Crystals of space group Fd-3m: mean nearest-neighbour distance, linear thermal expansion coefficient at 300 K and Young's modulus

For 6 crystals of space group Fd-3m, mean nearest-neighbour distance, linear thermal expansion coefficient at 300 K and Young's modulus were computed at the PBEsol level with Quantum ESPRESSO, as listed below.

| crystal | mean nearest-neighbour distance (Å) | linear thermal expansion at 300 K (×10⁻⁶/K) | Young's modulus (GPa) |
|---|---|---|---|
| HfS2 | 2.5371 | 9.4 | 75.3 |
| LiZn | 2.6169 | 26.2 | 77.0 |
| LiGa | 2.6616 | 26.4 | 79.3 |
| LiAl | 2.7334 | 20.4 | 86.5 |
| Nb | 2.8389 | 6.0 | 135.2 |
| TaW | 2.7752 | 5.3 | 236.7 |

The Young's modulus and the mean nearest-neighbour distance tend to increase together across the table. TaW and Nb go against this: TaW has the higher Young's modulus (236.7 GPa against 135.2 GPa), yet its mean nearest-neighbour distance is smaller, 2.7752 Å against 2.8389 Å. Of all entries, Nb reaches the largest mean nearest-neighbour distance (2.8389 Å), while HfS2 has the smallest (2.5371 Å).